For each of 13 crystals that contain silicon, the table gives the longitudinal speed of sound, estimated Vickers hardness and transverse speed of sound as calculated with PBEsol in VASP.

| crystal | structure | longitudinal speed of sound (km/s) | estimated Vickers hardness (GPa) | transverse speed of sound (km/s) |
|---|---|---|---|---|
| SiGe4Sn | P3m1 | 4.8 | 6.1 | 2.8 |
| Si7Ge8Sn | P-4m2 | 5.9 | 8.0 | 3.5 |
| Si4GeSn | Imm2 | 6.2 | 7.5 | 3.7 |
| SiGe | I-4m2 | 6.3 | 8.5 | 3.8 |
| SiGe2C | P-4m2 | 6.7 | 11.4 | 4.0 |
| Si9Ge2Sn | Cm | 6.9 | 8.3 | 4.1 |
| Si7Sn | Amm2 | 7.1 | 7.9 | 4.2 |
| Si5Ge2C | P-42m | 7.4 | 10.0 | 4.3 |
| Si9Sn | Imm2 | 7.4 | 8.3 | 4.4 |
| Si7Ge | P-43m | 7.9 | 9.1 | 4.7 |
| Si7Ge | R3m | 7.9 | 9.2 | 4.7 |
| Si4SnC5 | I-4m2 | 9.8 | 23.4 | 6.0 |
| SiC5 | P-3m1 | 14.6 | 45.3 | 9.4 |

On the whole, a higher longitudinal speed of sound goes with a higher transverse speed of sound. Averaged over the 9 crystals that contain germanium, the longitudinal speed of sound is 6.7 km/s. For the others the mean is 9.7 km/s. At 14.6 km/s, the longitudinal speed of sound of SiC5 is the highest in the table. The longitudinal speed of sound of SiGe4Sn, at 4.8 km/s, is the lowest.